We consider 8 crystals that contain germanium. Their mean nearest-neighbour distance and density were calculated at the MACE-MPA-0 level with MACE 0.3.16 and are listed in the table. The mean atomic mass needs no calculation, since it follows from the chemical formula alone.

```
crystal         structure  mean nearest-neighbour distance (Å)  mean atomic mass (u)  density (g/cm³)
Si6Ge5C              P3m1                               2.2883                 45.31              3.8
Si3GeO8            P4/mmm                               1.9907                 23.74              4.8
GaGe          zinc blende                               2.5088                 71.18              4.9
Ge3Sb2Te3Se3         C2/m                               2.8258                 98.28              5.9
Mn3MoGe4               R3                               2.4544                 68.91              8.1
HfGeO4             I4_1/a                               1.8532                 52.52              8.3
NiPd5SiGe2             Pm                               2.4560                 84.90              9.5
PdPt5SiGe2             Pm                               2.4834                139.46             15.0
```

A higher mean atomic mass is mostly accompanied by a larger mean nearest-neighbour distance in this set, though not in every case. Compared with Si6Ge5C, HfGeO4 has a higher mean atomic mass (52.52 u versus 45.31 u) but a mean nearest-neighbour distance that is smaller (1.8532 Å versus 2.2883 Å), contrary to the general tendency. The largest mean nearest-neighbour distance in the table belongs to Ge3Sb2Te3Se3 (2.8258 Å), and the smallest to HfGeO4 (1.8532 Å). It should be kept in mind that these calculations do not establish whether every crystal listed can be made. Some exist only on paper.